**Table of lattice parameter b, lattice parameter a, minimum optical phonon frequency and shear modulus, crystals of space group Pm that contain sulfur**

For 15 crystals of space group Pm that contain sulfur, the lattice parameter b, lattice parameter a, minimum optical phonon frequency and shear modulus were calculated with PBE+D3(BJ) in VASP. The values are given below.

| crystal | b (Å) | a (Å) | min. optical phonon at Γ (cm⁻¹) | shear modulus (GPa) |
|---|---|---|---|---|
| Sb2TeSeS | 4.06 | 7.033 | 40.3 | 22.1 |
| Ga4Te2SeS | 3.90 | 6.692 | 50.2 | 17.4 |
| Al4Te2SeS | 3.87 | 6.642 | 52.1 | 15.8 |
| Ga4Se3S | 3.73 | 6.454 | 57.3 | 19.6 |
| GaInS2 | 3.71 | 6.463 | 52.4 | 19.3 |
| Zr3HfSe6S2 | 3.71 | 6.411 | 27.6 | 26.8 |
| ZrHfSe3S | 3.70 | 6.002 | 64.3 | 26.7 |
| Al4Se3S | 3.69 | 6.377 | 64.8 | 18.9 |
| PtSnSeS3 | 3.68 | 5.353 | 97.7 | 28.8 |
| HfPtSe2S2 | 3.65 | 5.793 | 75.3 | 25.0 |
| ZrHfSeS3 | 3.65 | 5.844 | 65.0 | 27.4 |
| GeSnSe2S2 | 3.63 | 5.863 | 73.8 | 22.0 |
| TiPtSe2S2 | 3.54 | 5.642 | 96.2 | 29.0 |
| W3MoTe2S6 | 3.24 | 5.569 | 27.1 | 42.3 |
| TaReS4 | 3.18 | 5.508 | 131.1 | 44.7 |

TaReS4 has the highest minimum optical phonon frequency (131.1 cm⁻¹) and W3MoTe2S6 the lowest minimum optical phonon frequency (27.1 cm⁻¹). The minimum optical phonon frequency and the lattice parameter a tend to move in opposite directions. Against the tendency, the lattice parameter a of Ga4Se3S is larger than that of W3MoTe2S6 (6.454 Å against 5.569 Å), although Ga4Se3S has the higher minimum optical phonon frequency (57.3 cm⁻¹ against 27.1 cm⁻¹). The 3 crystals that contain platinum have a mean minimum optical phonon frequency of 89.7 cm⁻¹, the others one of 58.8 cm⁻¹.